Values: density of states near the Fermi level, net spin moment per atom and work function of 7 films with (111) faces, obtained from r2SCAN calculations run in VASP. Before these calculations, the structures were relaxed using PBEsol.

| crystal | crystal structure | film | DOS within 0.2 eV of the Fermi level (states/eV per atom) | net moment per atom (μB) | work function (eV) |
|---|---|---|---|---|---|
| FePd3(111) | Cu3Au type | 8.8 Å | 0.608 | 1.1 | 4.936 |
| MnPt3(111) | – | 9 Å, Mn at the surface | 0.833 | 1.2 | 5.151 |
| Fe3Pt(111) | Cu3Au type | 4.2 Å | 0.834 | 2.4 | 4.883 |
| FePt3(111) | Cu3Au type | 4.5 Å | 0.888 | 1.1 | 5.358 |
| Co3Pt(111) | Cu3Au type | 8.3 Å | 0.946 | 1.5 | 5.016 |
| Fe3Ni(111) | Cu3Au type | 6.0 Å | 1.010 | 2.4 | 5.063 |
| Ni(111) | fcc | 18.0 Å | 1.168 | 0.7 | 4.888 |

These data show no clear trend of work function with density of states near the Fermi level. At the extremes of density of states near the Fermi level stand Ni(111) with 1.168 states/eV per atom and FePd3(111) with 0.608 states/eV per atom.